The values of bulk modulus and mean nearest-neighbour distance below were calculated, not measured. They cover 19 crystals that contain selenium and were obtained with Stillinger-Weber in LAMMPS. The mean atomic mass comes directly from the formula, not from the calculations.

```
crystal	bulk modulus (GPa)	mean nearest-neighbour distance (Å)	mean atomic mass (u)
ZnHg2SeS2 (P1)	68.8	2.441	101.6
Zn3Hg3Te5Se (P31m)	50.3	2.625	126.2
ZnCd3SeS3 (Ima2)	64.8	2.456	72.2
Cd2HgSe3 (P3m1)	52.9	2.622	110.4
Cd7HgSe8 (Cm)	53.3	2.620	101.2
Cd2Hg2SeS3 (Cm)	60.9	2.544	100.1
Hg4TeSe2S (P-42m)	52.5	2.606	140.0
Zn3Cd3SeS5 (P3m1)	75.2	2.399	64.4
Cd3HgTe2Se2 (Pm)	47.2	2.670	118.9
CdHg5Se6 (P31m)	51.9	2.628	132.4
Hg4TeSeS2 (Pmm2)	55.6	2.589	134.1
ZnCd3Te2Se2 (Cmm2)	51.6	2.596	102.0
CdHg6Te4Se3 (R3m)	45.9	2.704	147.4
Cd6Te3Se2S (Pm)	48.0	2.640	103.9
Zn5HgSe3S3 (P3m1)	75.9	2.409	71.7
Cd6Te2SeS3 (Pmm2)	51.5	2.602	92.1
CdHg3TeSeS2 (Amm2)	55.0	2.584	123.1
Zn6Cd2Te2SeS5 (Cmm2)	79.9	2.441	69.5
Cd3HgTe2Se2 (Pmm2)	47.1	2.697	118.9
```

The bulk modulus and the mean nearest-neighbour distance tend to move in opposite directions. One exception involves Cd2HgSe3 and ZnCd3Te2Se2. Of the two, Cd2HgSe3 has the higher bulk modulus, 52.9 GPa to 51.6 GPa. Its mean nearest-neighbour distance, at 2.622 Å, is larger than the 2.596 Å of ZnCd3Te2Se2. Averaged over the 7 crystals that contain zinc, the bulk modulus is 66.6 GPa. The remaining crystals give 51.8 GPa.